For 16 crystals of four elements, the density and mean nearest-neighbour distance were calculated with PBEsol, using VASP. The results are given in the following table.

```
crystal                density (g/cm³)  mean nearest-neighbour distance (Å)
La2Sc2SiGe (I4mm)                5.279                               2.9645
Hf2Te2HF3 (Fmmm)                 6.174                               2.1932
PdPtTeO (Pmm2)                   9.970                               2.2463
NaLiSb2Se4 (Pmm2)                5.093                               2.7739
YNbSi2O8 (I-4m2)                 4.598                               1.7220
Al5Ga3As4N4 (Cm)                 4.398                               1.9619
LaSc2S4I (P4/mmm)                3.373                               2.5840
Ta2NbWC4 (R3m)                  13.212                               2.2004
Mn3Fe3SbP2 (P-6)                 7.770                               2.3213
GeBiSbS4 (I-4m2)                 5.462                               2.7046
AlGaSbN (Pmc2_1)                 5.301                               2.1249
AlIn2SbAs2 (Cm)                  5.173                               2.5614
Li2La2Ti3O10 (I4/mmm)            5.118                               1.9757
ZrHf4Ti3O4 (Cm)                 10.043                               2.1840
Sc2TaNbRu4 (P4/nmm)             10.254                               2.7208
TiPbTeO2 (Pmm2)                  6.852                               2.2343
```

Ordering the crystals by density did not bring their mean nearest-neighbour distance into any evident pattern. Averaged over the 3 crystals that contain niobium, the density was 9.355 g/cm³, compared with 6.154 g/cm³ for the remaining crystals.